The table lists the volume per atom and formation energy of 15 crystals of space group Cm, as calculated at the PBEsol level with SIESTA 5.4.2. Unlike the other quantities, the mean atomic mass follows from the composition alone and was not obtained from the calculations.

| crystal | volume per atom (Å³) | mean atomic mass (u) | formation energy (eV/atom) |
|---|---|---|---|
| Hg4Te2SeS | 30.830 | 146.07 | -0.183 |
| Ge2Sn2Te3Se | 28.282 | 105.56 | -0.242 |
| Ge7Pb3C2 | 22.835 | 96.17 | 0.591 |
| HfMoAs4 | 18.118 | 95.69 | -0.509 |
| ZrHfTiNi3Sn3 | 18.054 | 94.42 | -0.638 |
| Si5Sn2C3 | 15.905 | 41.39 | 0.292 |
| TaAl7CuW2 | 14.907 | 72.82 | -0.124 |
| TaNb2Al7Co2 | 14.774 | 56.13 | -0.237 |
| WSiGe | 14.261 | 94.85 | -0.190 |
| La4B2NO4 | 14.233 | 59.57 | -2.359 |
| Ga2B4P3N3 | 13.491 | 26.47 | -0.241 |
| Si7GeC6 | 11.981 | 24.38 | 0.449 |
| TaNb2AlCo8 | 11.947 | 72.10 | -0.277 |
| TiNb5C5 | 11.840 | 52.04 | -0.780 |
| TaNbC2 | 11.006 | 74.47 | -0.697 |

The mean atomic mass and the volume per atom are found to rise together in most cases. A departure from this tendency is seen for TaNbC2 and Si5Sn2C3. Although the mean atomic mass of TaNbC2 (74.47 u) is higher than that of Si5Sn2C3 (41.39 u), its volume per atom is smaller, at 11.006 Å³ against 15.905 Å³. A pair with closely matching mean atomic masses is formed by Ge7Pb3C2 (96.17 u) and WSiGe (94.85 u). Their volumes per atom are nevertheless clearly apart, at 22.835 Å³ and 14.261 Å³.